The table lists the lattice parameter a and Fermi velocity of 11 crystals of the Cu3Au type, calculated with revTPSS in VASP.

| crystal | a (Å) | mean Fermi velocity (×10⁵ m/s) |
|---|---|---|
| Zr3Ga | 4.310 | 3.666 |
| InAg3 | 4.138 | 12.546 |
| ScAl3 | 4.076 | 7.580 |
| MnAu3 | 4.050 | 6.579 |
| GaPt3 | 3.889 | 3.568 |
| MnPt3 | 3.877 | 4.211 |
| GaRu3 | 3.796 | 2.764 |
| GaFe3 | 3.603 | 2.954 |
| Fe3Ge | 3.586 | 2.804 |
| Ni3Ge | 3.510 | 1.665 |
| Ni3Si | 3.455 | 1.690 |

Across the table, Fermi velocity and lattice parameter a largely rise together. ScAl3 has a higher Fermi velocity than Zr3Ga, 7.580 ×10⁵ m/s against 3.666 ×10⁵ m/s, but a smaller lattice parameter a, 4.076 Å against 4.310 Å. This runs against the trend.